# Calculated mean nearest-neighbour distance, band gap and surface energy for films that contain selenium

Calculated with r2SCAN in VASP: mean nearest-neighbour distance, band gap and surface energy for 14 films that contain selenium.

| crystal | crystal structure | film | mean nearest-neighbour distance (Å) | band gap (eV) | surface energy (J/m²) |
|---|---|---|---|---|---|
| GeSnSe2(110) | Cmc2_1 | 12.5 Å | 2.6094 | 1.288 | 0.099 |
| SnSe(110) | rock salt | 12.6 Å | 2.7757 | 0.738 | 0.175 |
| Ta4InTe4Se4(001) | F-43m | 16.5 Å | 2.6098 | 0.000 | 0.176 |
| InAgSe2(11-20) | R-3m | 3.9 Å | 2.4781 | 2.743 | 0.181 |
| TlAuSe2(100) | I-4m2 | 3.7 Å | 2.5424 | 0.000 | 0.221 |
| Cd3TeSe2(110) | Cmc2_1 | 8.7 Å | 2.6308 | 1.923 | 0.274 |
| Ge2TeSe(010) | Cm | 8.1 Å | 2.5891 | 0.975 | 0.278 |
| Cd3Se2S(100) | Imm2 | 6.5 Å | 2.5397 | 1.959 | 0.417 |
| Sn3TeSe2(100) | Immm | 6.5 Å | 2.9143 | 0.000 | 0.442 |
| SnPb2Te2Se(11-20) | P-3m1 | 6.6 Å | 3.0394 | 0.000 | 0.496 |
| MgSe(110) | zinc blende | 16.8 Å | 2.5389 | 3.352 | 0.543 |
| PbSe(110) | rock salt | 6.6 Å | 3.0112 | 0.000 | 0.600 |
| Pb3TeSe2(001) | Immm | 6.6 Å | 3.0843 | 0.000 | 0.614 |
| In4CdP4Se(11-20) | R3m | 6.3 Å | 2.5267 | 1.028 | 0.688 |

On the whole, mean nearest-neighbour distance runs against band gap: the larger the band gap, the smaller the mean nearest-neighbour distance, with exceptions. One exception: the band gap of Cd3TeSe2(110) is larger than that of TlAuSe2(100), 1.923 eV against 0.000 eV, yet its mean nearest-neighbour distance, 2.6308 Å, is larger than 2.5424 Å. Crystals that contain lead (3 of them) average 0.000 eV in band gap. The others average 1.273 eV.